For 6 crystals that contain fluorine, the table lists maximum atomic spin moments as calculated at the PBEsol+U level in FLEUR MaX-R8.1. All structures used here had first been relaxed with PBEsol. Unlike the other columns, the mean atomic mass is fixed by the formula.

```
crystal  structure  mean atomic mass (u)  max. spin moment of an atom (μB)
MnF2        rutile                 30.98                              4.55
Rb2MnF4     I4/mmm                 43.12                              4.42
Na2MnF4     I4/mmm                 25.27                              4.41
CoF2        rutile                 32.31                              2.73
CdCoF4        Cmmm                 41.22                              2.72
NiF2        rutile                 32.23                              1.81
```

For these crystals, maximum atomic spin moment and mean atomic mass appear unrelated. The 3 crystals that contain manganese have a mean maximum atomic spin moment of 4.46 μB, against 2.42 μB for the others.